## Comparing crystals of space group R-3m by band gap, transverse speed of sound, minimum optical phonon frequency and density of states near the Fermi level

Here are 7 crystals of space group R-3m with their band gap, transverse speed of sound, minimum optical phonon frequency and density of states near the Fermi level. Every value comes from a PBEsol calculation run in GPAW.

```json
[
  {"crystal": "Ni3Pb2O2", "band gap (eV)": 0.000, "transverse speed of sound (km/s)": 1.8, "min. optical phonon at Γ (cm⁻¹)": -45.53, "DOS within 0.2 eV of the Fermi level (states/eV per atom)": 0.433},
  {"crystal": "Ir3Sn2S2", "band gap (eV)": 0.000, "transverse speed of sound (km/s)": 2.4, "min. optical phonon at Γ (cm⁻¹)": -35.36, "DOS within 0.2 eV of the Fermi level (states/eV per atom)": 0.355},
  {"crystal": "CdPbTe2", "band gap (eV)": 0.000, "transverse speed of sound (km/s)": 1.5, "min. optical phonon at Γ (cm⁻¹)": 54.89, "DOS within 0.2 eV of the Fermi level (states/eV per atom)": 0.137},
  {"crystal": "Li5Zr2", "band gap (eV)": 0.000, "transverse speed of sound (km/s)": 2.2, "min. optical phonon at Γ (cm⁻¹)": 86.68, "DOS within 0.2 eV of the Fermi level (states/eV per atom)": 0.723},
  {"crystal": "ZrVN2", "band gap (eV)": 0.000, "transverse speed of sound (km/s)": 4.9, "min. optical phonon at Γ (cm⁻¹)": 167.21, "DOS within 0.2 eV of the Fermi level (states/eV per atom)": 0.482},
  {"crystal": "ZrAlC2", "band gap (eV)": 0.000, "transverse speed of sound (km/s)": 4.1, "min. optical phonon at Γ (cm⁻¹)": 193.38, "DOS within 0.2 eV of the Fermi level (states/eV per atom)": 0.578},
  {"crystal": "Ti2CO", "band gap (eV)": 0.000, "transverse speed of sound (km/s)": 5.3, "min. optical phonon at Γ (cm⁻¹)": 247.61, "DOS within 0.2 eV of the Fermi level (states/eV per atom)": 0.412}
]
```

No crystal in the table exceeds the minimum optical phonon frequency of Ti2CO, at 247.61 cm⁻¹, and none falls below that of Ni3Pb2O2, at −45.53 cm⁻¹. A higher transverse speed of sound mostly comes with a higher minimum optical phonon frequency. Not every crystal fits. Ni3Pb2O2 has a transverse speed of sound of 1.8 km/s and CdPbTe2 one of 1.5 km/s, so the transverse speed of sound of Ni3Pb2O2 is higher. Yet the minimum optical phonon frequency of Ni3Pb2O2 is lower: −45.53 cm⁻¹ against 54.89 cm⁻¹. In the table of phonon frequencies, a negative value marks an imaginary frequency. When one shows up, the crystal is not stable in this particular structure.